For 12 crystals that contain hafnium, the following table gives the minimum direct gaps as calculated with HSE06@PBE in GPAW 26.7.0. The crystal structures come from an earlier relaxation with LDA. Unlike the other values, the mean atomic mass follows from the formula and requires no calculation.

```
crystal	mean atomic mass (u)	minimum direct gap (eV)
ZrHf3S8 (C2/m)	74	1.19
ZrHfS4 (Pmmn)	66	1.74
HfSi4GeN8 (R3m)	34	2.90
Hf2SiGeO8 (C2/m)	49	3.56
Sr2ZrHfS2O4 (I4/m)	57	4.07
Hf4SO7 (P1)	72	4.93
Hf3SnO8 (Amm2)	65	4.93
HfSiO4 (I4_1md)	45	5.36
HfGeO4 (I-4m2)	53	5.38
BaSrHf2O6 (Amm2)	68	5.73
ZrHf3O8 (C2/m)	63	5.79
CaHfO3 (Pnma)	53	6.47
```

The table shows no clear relation between the mean atomic mass and the minimum direct gap.